The outward shift of the neighbours and maximum shift of a host atom given here for 9 titanium vacancies come from GFN1-xTB calculations in tblite 0.8.0.

```
crystal    crystal structure                                                                 defect  mean outward shift of neighbours (Å)  max. shift of a host atom (Å)
TiSe2                      –                                    Ti vacancy, sheet, cell of 35 atoms                                 -0.29                            0.5
HfTi3C2N2               Pmmm                     Ti vacancy (next to 2 C and 4 N), cell of 31 atoms                                  0.15                            0.2
TiN                   I4/mmm  Ti vacancy, −4.5% biaxial strain in the (001) plane, cell of 31 atoms                                  0.07                            0.1
Ti5CN4                  C2/m                     Ti vacancy (next to 2 C and 4 N), cell of 29 atoms                                  0.09                            0.1
Ti2VCN2                 P3m1                             Ti vacancy (next to 6 N), cell of 23 atoms                                  0.09                            0.1
Ti2CN                 P4/mmm                     Ti vacancy (next to 4 C and 2 N), cell of 31 atoms                                  0.06                            0.1
Ti8C5                   R-3m                             Ti vacancy (3-fold site), cell of 25 atoms                                  0.09                            0.1
TiC                 P6_3/mmc                                           Ti vacancy, cell of 31 atoms                                  0.05                            0.1
Ti                       fcc                                           Ti vacancy, cell of 26 atoms                                  0.00                            0.0
```

The outward shift of the neighbours is largest for the Ti vacancy in HfTi3C2N2 and smallest for the Ti vacancy in TiSe2, at 0.15 Å and -0.29 Å. In this table, the maximum shift of a host atom does not follow the outward shift of the neighbours in any clear way. Averaged over the 6 crystals that contain carbon, the outward shift of the neighbours is 0.09 Å. Over the others it is -0.07 Å.